Crystals that contain silicon and their computed density, volume per atom and formation energy

For 18 crystals that contain silicon, the following table gives the density, volume per atom and formation energy. These values come from calculations with PBEsol, carried out in GPAW. The mean atomic mass requires no calculation of the crystal at all, since it follows from the formula.

| crystal | structure | density (g/cm³) | mean atomic mass (u) | volume per atom (Å³) | formation energy (eV/atom) |
|---|---|---|---|---|---|
| BaCaCu2Si2 | Pmm2 | 4.49 | 60.1 | 22.226 | -0.304 |
| Ti5NiSiPbB | Pm | 6.78 | 60.5 | 14.807 | -0.436 |
| Si6Ge5C | P31m | 3.95 | 45.3 | 19.041 | 0.093 |
| Co3PdRuSi10 | Imm2 | 5.40 | 44.3 | 13.627 | -0.464 |
| WSiO5 | Pm | 5.13 | 41.7 | 13.494 | -2.195 |
| Si5Ge6Pb | P3m1 | 4.75 | 65.3 | 22.825 | 0.112 |
| PdWSi | Cm | 12.33 | 106.1 | 14.286 | -0.159 |
| VCo3Si3Ge | R3 | 6.82 | 48.1 | 11.707 | -0.458 |
| Si2GeC | I2_12_12_1 | 3.82 | 35.2 | 15.311 | 0.231 |
| Si3Ge6Sn2Pb | Cm | 5.32 | 80.4 | 25.110 | 0.112 |
| Si14SnPb | P-42m | 3.42 | 44.9 | 21.809 | 0.118 |
| W3Si4Ge2 | C2/m | 10.73 | 89.9 | 13.919 | -0.288 |
| Co2NiRuSi8 | I4/mmm | 5.25 | 41.9 | 13.248 | -0.490 |
| Si4Ge5Pb | Cm | 4.92 | 68.3 | 23.061 | 0.104 |
| Si3Ge3N8 | P-6 | 4.27 | 29.6 | 11.502 | -0.649 |
| HfTaNbSi6 | P2 | 7.72 | 69.0 | 14.832 | -0.620 |
| Si3Ge5Sn4 | Cm | 4.96 | 76.9 | 25.722 | 0.078 |
| V3Si4As2 | C222 | 5.82 | 46.1 | 13.166 | -0.418 |

The table suggests that the volume per atom follows the formation energy in the same direction, so that a higher formation energy generally goes along with a larger volume per atom. A counterexample is provided by Si2GeC, whose formation energy of 0.231 eV/atom is higher than the 0.078 eV/atom of Si3Ge5Sn4, while its volume per atom (15.311 Å³) is nevertheless smaller than the 25.722 Å³ of Si3Ge5Sn4. V3Si4As2 and HfTaNbSi6 also do not follow the pattern, since V3Si4As2 has the higher formation energy of the two, -0.418 eV/atom to -0.620 eV/atom, while its volume per atom of 13.166 Å³ is smaller than the 14.832 Å³ of HfTaNbSi6.

These calculations cannot tell us whether each of the crystals can be made, and some of them have so far existed only on paper.